The density, band gap and mean nearest-neighbour distance of crystals that contain selenium

The table lists the density, band gap and mean nearest-neighbour distance of 13 crystals that contain selenium, calculated with PBEsol in GPAW 26.7.0.

| crystal | density (g/cm³) | band gap (eV) | mean nearest-neighbour distance (Å) |
|---|---|---|---|
| CdSn3Te3Se (Pmmm) | 6.736 | 0.000 | 3.011 |
| CsLaHf2Se6 (P-6m2) | 6.965 | 0.000 | 2.816 |
| LaNbSe4 (P-4m2) | 6.072 | 0.000 | 2.750 |
| AlCuMo2Se8 (P2) | 6.435 | 0.000 | 2.441 |
| Mn4Te3Se (P-6m2) | 7.132 | 0.000 | 2.705 |
| Ga2TeSe (R-3m) | 6.490 | 0.000 | 2.780 |
| Zn3Pb3Se5S (P3m1) | 6.159 | 0.183 | 2.590 |
| AlGaIn2Se4 (Pm) | 5.623 | 0.709 | 2.512 |
| NaCrSe2 (R-3m) | 4.797 | 0.746 | 2.636 |
| KInSe2 (P-4m2) | 3.796 | 0.784 | 2.737 |
| Cs2TiCu2Se4 (P4_2/mcm) | 5.285 | 1.310 | 2.685 |
| TaCu2AgSe4 (P-42m) | 6.331 | 1.434 | 2.449 |
| Zn2BeSeS2 (Imm2) | 4.261 | 2.551 | 2.196 |

AlCuMo2Se8 and TaCu2AgSe4 almost share a density (6.435 g/cm³, 6.331 g/cm³), while their band gap values, 0.000 eV and 1.434 eV, lie clearly apart. There is a general trend in the table. When the density is higher, the band gap is in most cases smaller. The trend does not hold for TaCu2AgSe4 and AlGaIn2Se4. Although TaCu2AgSe4 has the higher density, 6.331 g/cm³ compared with 5.623 g/cm³, its band gap of 1.434 eV is larger than that of AlGaIn2Se4, 0.709 eV.